Mean nearest-neighbour distance, band gap and density of states near the Fermi level for a set of films that contain lithium

This table gives the mean nearest-neighbour distance, band gap and density of states near the Fermi level for 9 films that contain lithium. The values come from calculations with PBEsol, done in VASP 6.6.1.

```
crystal         crystal structure                     film  mean nearest-neighbour distance (Å)  band gap (eV)  DOS within 0.2 eV of the Fermi level (states/eV per atom)
LiMoC2(11-20)                R-3m                    6.1 Å                                1.978          0.000                                                      0.294
LiC6(10-10)                P6/mmm                    3.7 Å                                1.466          0.000                                                      0.185
Li2Mn(0001)                     –  15 Å, Mn at the surface                                2.865          0.000                                                      0.695
Li2TiNiO4(001)                  –   8 Å, Ni at the surface                                1.978          0.000                                                      0.298
Li3Sc2(11-20)                   –   8 Å, Sc at the surface                                2.981          0.000                                                      1.994
Li2RuSb2(010)                Cmcm                   14.0 Å                                2.728          0.000                                                      0.430
LiMg2(10-10)                P-3m1                   10.9 Å                                3.048          0.000                                                      0.476
LiAg2Sn(110)              Heusler                    4.6 Å                                2.771          0.000                                                      0.341
LiInCuAu(110)               F-43m                    6.6 Å                                2.632          0.000                                                      0.312
```

- Of all crystals in the table, LiMg2(10-10) has the largest mean nearest-neighbour distance, at 3.048 Å. The smallest mean nearest-neighbour distance belongs to LiC6(10-10), at 1.466 Å.
- Crystals with a larger mean nearest-neighbour distance mostly have a higher density of states near the Fermi level as well. There are exceptions.
- LiMg2(10-10) and Li2Mn(0001) go against this tendency. The mean nearest-neighbour distance of LiMg2(10-10) is larger, 3.048 Å against 2.865 Å. Yet its density of states near the Fermi level is lower, 0.476 states/eV per atom against 0.695 states/eV per atom.